This entry holds the Poisson's ratio, Young's modulus, formation energy and band gap of 9 crystals that contain selenium, as calculated with optB88-vdW in SIESTA 5.4.2.

```
crystal     structure  Poisson's ratio  Young's modulus (GPa)  formation energy (eV/atom)  band gap (eV)
CdAsSe3           R-3             0.29                     41                       -0.20          0.508
GeSeS            P2/m             0.29                     51                       -0.29          0.000
CdPSe3            R-3             0.29                     42                       -0.31          1.053
PtSe2       CdI2 type             0.25                     61                       -0.33          0.000
Ge2SeS           R-3m             0.20                    103                       -0.37          0.219
TaPtSe4         P-3m1             0.27                     60                       -0.54          0.000
Mg2InAgSe4      I-42m             0.37                     36                       -0.87          1.126
Pb2SeSO6           Pm             0.32                     61                       -1.21          2.785
Mg3Se2S         I-4m2             0.34                     48                       -1.49          2.832
```

In most pairs of crystals, the one with the higher Poisson's ratio also has the larger band gap. Compare GeSeS and Ge2SeS: Poisson's ratio 0.29 and 0.20, band gap 0.000 eV and 0.219 eV. Here the crystal with the higher Poisson's ratio has the smaller band gap, against the trend. The Poisson's ratio is highest for Mg2InAgSe4, with 0.37, and lowest for Ge2SeS, with 0.20.